This table gives calculated volume per atom and density for 7 crystals of space group Pmn2_1 that contain germanium. The calculations used PBE and were run in CP2K. The mean atomic mass is not a calculated result but follows directly from the chemical formula.

| crystal | volume per atom (Å³) | density (g/cm³) | mean atomic mass (u) |
|---|---|---|---|
| TiGeO4 | 10.29 | 5.0 | 30.75 |
| HfGeO4 | 11.17 | 7.8 | 52.52 |
| ZrGeO4 | 11.49 | 5.5 | 37.98 |
| NiPdSiGe | 14.60 | 7.6 | 66.46 |
| CuAuGe2 | 18.39 | 9.2 | 101.44 |
| Y2Ru2SiGe | 18.55 | 7.2 | 80.11 |
| SiGe2 | 22.73 | 4.2 | 57.78 |

- As a rule, though with some exceptions, the mean atomic mass is higher for crystals whose volume per atom is larger.
- The tendency does not hold for SiGe2 and CuAuGe2: SiGe2 has the larger volume per atom of the two, 22.73 Å³ against 18.39 Å³, but its mean atomic mass, 57.78 u, is lower than that of CuAuGe2, 101.44 u.
- Among these crystals, SiGe2 shows the largest volume per atom (22.73 Å³), while TiGeO4 shows the smallest (10.29 Å³).
- Along TiGeO4 10.29 Å³, ZrGeO4 11.49 Å³, HfGeO4 11.17 Å³, where a single element is exchanged for the one below it in the periodic table, the volume per atom follows no uniform direction.
- Averaged over the 3 crystals that contain oxygen, the volume per atom is 10.98 Å³. The remaining crystals give a mean of 18.57 Å³.